# Table of volume per atom, formation energy and density for crystals that contain tantalum

The following 20 crystals that contain tantalum are shown with volume per atom, formation energy and density. The calculations used PET-OMat-S and were run in UPET. The mean atomic mass comes from the chemical formula, not from the calculations.

<table>
<tr><th>crystal</th><th>volume per atom (Å³)</th><th>formation energy (eV/atom)</th><th>density (g/cm³)</th><th>mean atomic mass (u)</th></tr>
<tr><td>TiTaW (P3m1)</td><td>17.4</td><td>0.29</td><td>13.12</td><td>137.6</td></tr>
<tr><td>Ta3Pb (Pm-3n)</td><td>19.4</td><td>0.29</td><td>16.08</td><td>187.5</td></tr>
<tr><td>TaNb (P2_1/m)</td><td>18.3</td><td>0.00</td><td>12.42</td><td>136.9</td></tr>
<tr><td>TaW2Mo (C2/m)</td><td>16.5</td><td>-0.09</td><td>16.22</td><td>161.1</td></tr>
<tr><td>TiTaMo4 (Amm2)</td><td>16.2</td><td>-0.11</td><td>10.49</td><td>102.1</td></tr>
<tr><td>TiTaAl2C4 (C2/m)</td><td>10.3</td><td>-0.14</td><td>6.66</td><td>41.4</td></tr>
<tr><td>TaMo2 (I4/mmm)</td><td>16.5</td><td>-0.16</td><td>12.51</td><td>124.3</td></tr>
<tr><td>Ta8Co3Ni (P422)</td><td>15.6</td><td>-0.24</td><td>14.97</td><td>140.3</td></tr>
<tr><td>TaNiSiGe (Pm)</td><td>14.8</td><td>-0.25</td><td>9.55</td><td>85.1</td></tr>
<tr><td>TaVIr (Pnma)</td><td>15.9</td><td>-0.25</td><td>14.80</td><td>141.4</td></tr>
<tr><td>TaNiSi2 (Pmm2)</td><td>14.1</td><td>-0.28</td><td>8.70</td><td>74.0</td></tr>
<tr><td>TaWN2 (P4/mmm)</td><td>10.6</td><td>-0.35</td><td>15.34</td><td>98.2</td></tr>
<tr><td>Ta2Nb2WC5 (R-3m)</td><td>11.2</td><td>-0.42</td><td>11.78</td><td>79.2</td></tr>
<tr><td>TaMo2CN2 (Cm)</td><td>10.5</td><td>-0.59</td><td>10.85</td><td>68.8</td></tr>
<tr><td>Ta4CrRu3N4 (I4mm)</td><td>12.0</td><td>-0.65</td><td>13.11</td><td>94.6</td></tr>
<tr><td>ScTaPd6 (P4/mmm)</td><td>15.8</td><td>-0.68</td><td>11.37</td><td>108.1</td></tr>
<tr><td>Ta3W2MoN6 (P3)</td><td>11.2</td><td>-0.78</td><td>13.45</td><td>90.9</td></tr>
<tr><td>TaNb3P4 (Cc)</td><td>16.1</td><td>-0.97</td><td>7.53</td><td>72.9</td></tr>
<tr><td>ZrTaNb4N6 (P3m1)</td><td>11.2</td><td>-1.07</td><td>8.99</td><td>60.7</td></tr>
<tr><td>TiTaN (Cmmm)</td><td>13.0</td><td>-1.12</td><td>10.34</td><td>80.9</td></tr>
</table>

The volume per atom ranges from 10.3 Å³ for TiTaAl2C4 to 19.4 Å³ for Ta3Pb. A larger volume per atom goes with a higher mean atomic mass in most cases here. TaNb3P4 and TaWN2 go against this. The volume per atom of TaNb3P4 is larger, 16.1 Å³ against 10.6 Å³. Yet its mean atomic mass is lower, 72.9 u against 98.2 u. Crystals that contain carbon, 3 of them, have a mean volume per atom of 10.7 Å³. The remaining ones have a mean of 15.0 Å³. Compare TaVIr and TaNb3P4. Their volume per atom is almost equal (15.9 Å³ and 16.1 Å³), but their mean atomic mass is not (141.4 u and 72.9 u).